Here we have 9 crystals that contain arsenic. For each one the table gives the mean nearest-neighbour distance, bulk modulus and Young's modulus. These are calculated values, from MACE-MPA-0+D3(BJ) runs in MACE.

| crystal | structure | mean nearest-neighbour distance (Å) | bulk modulus (GPa) | Young's modulus (GPa) |
|---|---|---|---|---|
| As2Se2S | Cm | 2.47 | 22 | 34.86 |
| Mg2AsPSe6 | R3 | 2.37 | 27 | 38.07 |
| TiZnAs2S8 | C2 | 2.22 | 29 | 36.86 |
| Al6Sb4AsP | C222 | 2.52 | 69 | 74.48 |
| AlInBAs2P | C222_1 | 2.29 | 77 | 80.81 |
| Al2BSbAs2 | Cm | 2.26 | 81 | 81.40 |
| Al3InB2As4P2 | C2 | 2.27 | 85 | 92.42 |
| Al4SbAsP2 | P-42m | 2.42 | 88 | 98.23 |
| Al4As2PN | I-4 | 2.12 | 109 | 105.81 |

In this set, Al4As2PN has the highest bulk modulus: 109 GPa. As2Se2S lies at the other end, with 22 GPa. A rough rule holds in this set. A higher Young's modulus tends to come with a higher bulk modulus. Treat it as a tendency only. The trend does not hold for every pair. Compare Mg2AsPSe6 with TiZnAs2S8. The Young's modulus of Mg2AsPSe6 is 38.07 GPa, that of TiZnAs2S8 is 36.86 GPa. But the bulk modulus of Mg2AsPSe6 is lower, at 27 GPa against 29 GPa. The mean bulk modulus is 85 GPa for the 6 crystals that contain aluminium. It is 26 GPa for the others in the table.